### Computed minimum direct gaps across crystals that contain lanthanum

Calculations with HSE06@PBE in GPAW 26.7.0 give the minimum direct gaps shown here. The set holds 9 crystals that contain lanthanum. The geometry was not relaxed here. That step used PBEsol beforehand. The formula fixes the mean atomic mass. It is not an output of the calculations.

\begin{tabular}{lrr}
\hline
crystal & mean atomic mass (u) & minimum direct gap (eV) \\
\hline
NaLaAu4O8 (I-4) & 77.0 & 3.270 \\
LaSF (P4/nmm) & 63.3 & 2.490 \\
KLaS2 (R-3m) & 60.5 & 3.842 \\
La4Y2O9 (C2/m) & 58.5 & 5.776 \\
SrLaInO4 (I4mm) & 57.9 & 5.376 \\
La2TaAsO8 (Cm) & 55.1 & 4.623 \\
NaLaSn2O6 (I-42m) & 49.5 & 3.667 \\
LaNbO4 (I4\_1/a) & 49.3 & 6.299 \\
LaAlO3 (Imma) & 42.8 & 5.656 \\
\hline
\end{tabular}

At the top of the range is LaNbO4, with the largest minimum direct gap: 6.299 eV. At the bottom is LaSF, with 2.490 eV. As a rule, a higher mean atomic mass goes with a smaller minimum direct gap. Some crystals may not follow it. Take La4Y2O9 and NaLaSn2O6. La4Y2O9 has the higher mean atomic mass, 58.5 u against 49.5 u. But its minimum direct gap is larger, 5.776 eV against 3.667 eV. By mean atomic mass, NaLaSn2O6 and LaNbO4 are almost equal (49.5 u and 49.3 u). By minimum direct gap, they are not: 3.667 eV against 6.299 eV.